For 9 crystals of space group Imm2, the band gap, volume per atom and density listed here were calculated with r2SCAN, using the unnamed plane-wave code.

| crystal | band gap (eV) | volume per atom (Å³) | density (g/cm³) |
|---|---|---|---|
| AlIn2SbP2 | 0.70 | 26.76 | 4.55 |
| Ga2InAsP2 | 1.17 | 22.75 | 4.76 |
| Ba3In2Te3O3 | 0.00 | 29.36 | 5.51 |
| SrHfAl2O6 | 4.61 | 10.29 | 6.71 |
| Sr2CdWO6 | 3.40 | 13.95 | 6.76 |
| BaTi2PbO6 | 2.67 | 12.83 | 6.94 |
| Hf2Ti2NbC3N2 | 0.00 | 11.05 | 9.16 |
| Hf2Ti2NbN5 | 0.00 | 10.67 | 9.59 |
| Hf2TiCN2 | 0.00 | 11.25 | 10.94 |

- Of the crystals listed, Hf2TiCN2 has the highest density, 10.94 g/cm³, and AlIn2SbP2 the lowest, 4.55 g/cm³.
- Broadly, the volume per atom and the density move in opposite directions, with some exceptions.
- An exception appears with Hf2TiCN2 and SrHfAl2O6. Although Hf2TiCN2 has the larger volume per atom (11.25 Å³ against 10.29 Å³), its density of 10.94 g/cm³ is higher than the 6.71 g/cm³ of SrHfAl2O6.
- Compared with SrHfAl2O6, Hf2TiCN2 has the larger volume per atom, yet its mean atomic mass of 74 u, against 42 u, is enough to make it the denser of the two.